## Data set on crystals that contain barium: bulk modulus, mean nearest-neighbour distance and formation energy

Calculated values of bulk modulus, mean nearest-neighbour distance and formation energy are given for 17 crystals that contain barium. All calculations were carried out in the unnamed plane-wave code at the PBE level.

```json
[
  {"crystal": "BaSr3", "structure": "Fm-3m", "bulk modulus (GPa)": 11.07, "mean nearest-neighbour distance (Å)": 4.181, "formation energy (eV/atom)": 0.01},
  {"crystal": "Ba4CdHgSn2", "structure": "R-3m", "bulk modulus (GPa)": 24.89, "mean nearest-neighbour distance (Å)": 3.665, "formation energy (eV/atom)": -0.60},
  {"crystal": "BaSrCd4Sb4", "structure": "P2/m", "bulk modulus (GPa)": 36.34, "mean nearest-neighbour distance (Å)": 3.025, "formation energy (eV/atom)": -0.54},
  {"crystal": "BaMgCd4Sb4", "structure": "P2/m", "bulk modulus (GPa)": 36.94, "mean nearest-neighbour distance (Å)": 2.980, "formation energy (eV/atom)": -0.32},
  {"crystal": "BaAl4Si3", "structure": "P4/mmm", "bulk modulus (GPa)": 45.40, "mean nearest-neighbour distance (Å)": 2.687, "formation energy (eV/atom)": -0.11},
  {"crystal": "Ba4NbSbS8", "structure": "C2/m", "bulk modulus (GPa)": 48.69, "mean nearest-neighbour distance (Å)": 2.678, "formation energy (eV/atom)": -1.47},
  {"crystal": "BaZn4Si3", "structure": "P4/mmm", "bulk modulus (GPa)": 64.76, "mean nearest-neighbour distance (Å)": 2.651, "formation energy (eV/atom)": -0.17},
  {"crystal": "Ba2MnHgS4", "structure": "P4/mmm", "bulk modulus (GPa)": 22.76, "mean nearest-neighbour distance (Å)": 2.581, "formation energy (eV/atom)": -1.22},
  {"crystal": "Ba2Hf2S5O", "structure": "I4/mmm", "bulk modulus (GPa)": 83.01, "mean nearest-neighbour distance (Å)": 2.560, "formation energy (eV/atom)": -2.06},
  {"crystal": "BaSnTeO2", "structure": "P4/mmm", "bulk modulus (GPa)": 60.09, "mean nearest-neighbour distance (Å)": 2.552, "formation energy (eV/atom)": -1.09},
  {"crystal": "Ba2NbBiO6", "structure": "P4/mmm", "bulk modulus (GPa)": 110.32, "mean nearest-neighbour distance (Å)": 2.267, "formation energy (eV/atom)": -2.33},
  {"crystal": "Ba2SrZr2SnO9", "structure": "Cmmm", "bulk modulus (GPa)": 146.88, "mean nearest-neighbour distance (Å)": 2.253, "formation energy (eV/atom)": -2.91},
  {"crystal": "Ba3ZrNb2O9", "structure": "P-3m1", "bulk modulus (GPa)": 162.01, "mean nearest-neighbour distance (Å)": 2.234, "formation energy (eV/atom)": -2.98},
  {"crystal": "Ba2LaSbO6", "structure": "C2/m", "bulk modulus (GPa)": 114.95, "mean nearest-neighbour distance (Å)": 2.207, "formation energy (eV/atom)": -2.59},
  {"crystal": "BaCaRu2O6", "structure": "Fm-3m", "bulk modulus (GPa)": 158.17, "mean nearest-neighbour distance (Å)": 2.155, "formation energy (eV/atom)": -1.69},
  {"crystal": "BaAu2PbO4", "structure": "C2/m", "bulk modulus (GPa)": 59.69, "mean nearest-neighbour distance (Å)": 2.105, "formation energy (eV/atom)": -1.05},
  {"crystal": "BaNaCuO2", "structure": "C2/c", "bulk modulus (GPa)": 44.63, "mean nearest-neighbour distance (Å)": 2.073, "formation energy (eV/atom)": -1.54}
]
```

An inverse relation between bulk modulus and formation energy is observed: a higher bulk modulus mostly goes with a lower formation energy. This does not hold for BaZn4Si3 compared with Ba2MnHgS4. With a higher bulk modulus, 64.76 GPa versus 22.76 GPa, BaZn4Si3 nonetheless has a higher formation energy, −0.17 eV/atom versus −1.22 eV/atom. For BaAl4Si3 and Ba4CdHgSn2, the tendency is not followed either. BaAl4Si3 is found to have the higher bulk modulus of the two (45.40 GPa and 24.89 GPa, respectively), whereas the formation energy calculated for BaAl4Si3 (−0.11 eV/atom) is higher than that calculated for Ba4CdHgSn2 (−0.60 eV/atom).